For 9 crystals of three elements, the formation energy and mean nearest-neighbour distance were calculated in GPAW at the r2SCAN level and are listed below.

\begin{tabular}{lrrr}
\hline
crystal & structure & formation energy (eV/atom) & mean nearest-neighbour distance (Å) \\
\hline
Si10GeSn5 & P2 & 0.13 & 2.4629 \\
W3Si5Ge & Cm & -0.22 & 2.5983 \\
Al3Ni2Ag & P2/m & -0.34 & 2.4739 \\
MgSnAs2 & P3m1 & -0.35 & 2.5794 \\
In6SbAs5 & P3m1 & -0.36 & 2.6519 \\
Pt3WSi4 & Pm & -0.49 & 2.4539 \\
VMoN2 & P3m1 & -0.87 & 2.1002 \\
Al2RhRu & P2/m & -0.98 & 2.5626 \\
Li8Se3S & Pm-3m & -1.44 & 2.5410 \\
\hline
\end{tabular}

At the top of the formation energy range sits Si10GeSn5 with 0.13 eV/atom. At the bottom is Li8Se3S with -1.44 eV/atom. No clear relation between mean nearest-neighbour distance and formation energy shows up in this table. MgSnAs2 and Al2RhRu have nearly the same mean nearest-neighbour distance (2.5794 Å and 2.5626 Å) but clearly different formation energies (-0.35 eV/atom and -0.98 eV/atom).